The table collects calculated mean nearest-neighbour distance and maximum atomic spin moment for 11 films that contain manganese. The method was PBE, and the program VASP.

```json
[
  {"crystal": "MnRuP2(010)", "crystal structure": "Pmc2_1", "film": "18.3 Å", "mean nearest-neighbour distance (Å)": 2.260, "max. spin moment of an atom (μB)": 1.1},
  {"crystal": "NbMnP(010)", "crystal structure": "Pnma", "film": "3.6 Å", "mean nearest-neighbour distance (Å)": 2.420, "max. spin moment of an atom (μB)": 2.0},
  {"crystal": "Mn3Si(110)", "crystal structure": "Fm-3m", "film": "8.0 Å", "mean nearest-neighbour distance (Å)": 2.424, "max. spin moment of an atom (μB)": 2.1},
  {"crystal": "Mn2FeSn(100)", "crystal structure": "Ama2", "film": "6.4 Å", "mean nearest-neighbour distance (Å)": 2.562, "max. spin moment of an atom (μB)": 3.4},
  {"crystal": "MnBi(10-10)", "crystal structure": "NiAs type", "film": "7.5 Å", "mean nearest-neighbour distance (Å)": 2.792, "max. spin moment of an atom (μB)": 3.7},
  {"crystal": "MnCoNi2(110)", "crystal structure": "Pmmm", "film": "8.3 Å", "mean nearest-neighbour distance (Å)": 2.446, "max. spin moment of an atom (μB)": 3.7},
  {"crystal": "MnNi(110)", "crystal structure": "P4/mmm", "film": "8.3 Å", "mean nearest-neighbour distance (Å)": 2.475, "max. spin moment of an atom (μB)": 3.7},
  {"crystal": "MnFeNi2(100)", "crystal structure": "I-4m2", "film": "5.3 Å", "mean nearest-neighbour distance (Å)": 2.463, "max. spin moment of an atom (μB)": 3.8},
  {"crystal": "MnNiSb(110)", "crystal structure": "half-Heusler", "film": "6.3 Å", "mean nearest-neighbour distance (Å)": 2.507, "max. spin moment of an atom (μB)": 3.8},
  {"crystal": "MnCoPd2(110)", "crystal structure": "Pmmm", "film": "4.4 Å", "mean nearest-neighbour distance (Å)": 2.550, "max. spin moment of an atom (μB)": 4.0},
  {"crystal": "MnCdTe2(10-10)", "crystal structure": "P-3m1", "film": "7.3 Å", "mean nearest-neighbour distance (Å)": 2.861, "max. spin moment of an atom (μB)": 4.1}
]
```

On the whole, the mean nearest-neighbour distance is larger where the maximum atomic spin moment is larger, though the tendency is not without exceptions. Compare MnFeNi2(100) with Mn2FeSn(100). The maximum atomic spin moment of MnFeNi2(100) is 3.8 μB, that of Mn2FeSn(100) 3.4 μB, and yet the mean nearest-neighbour distance of MnFeNi2(100) (2.463 Å) is smaller than that of Mn2FeSn(100) (2.562 Å).